# Maximum atomic spin moment and density of states near the Fermi level in crystals that contain phosphorus

Here we compare 10 crystals that contain phosphorus. We calculate their maximum atomic spin moment and density of states near the Fermi level with r2SCAN, using Quantum ESPRESSO. Before these calculations, we relax the crystal structures with PBEsol.

```
crystal	max. spin moment of an atom (μB)	DOS within 0.2 eV of the Fermi level (states/eV per atom)
LaCo2P2 (I4/mmm)	0.641	0.590
Mn3P4 (Immm)	3.794	0.554
Mn3NiP (P4/mmm)	3.910	0.514
SrCo2P2 (I4/mmm)	0.523	0.505
MnP4 (I4/mmm)	2.732	0.432
CrP (P6_3/mmc)	2.718	0.391
MnCoP (P-62m)	3.254	0.385
LaMnPO (P4/nmm)	3.014	0.380
CrP (zinc blende)	2.857	0.345
CrP (rock salt)	2.890	0.342
```

In this table, the maximum atomic spin moment and the density of states near the Fermi level show no clear relation. On average, the maximum atomic spin moment is 1.473 μB for the 3 crystals that contain cobalt and 3.131 μB for the others. Mn3NiP has the largest maximum atomic spin moment in the table, 3.910 μB, and SrCo2P2 has the smallest maximum atomic spin moment, 0.523 μB.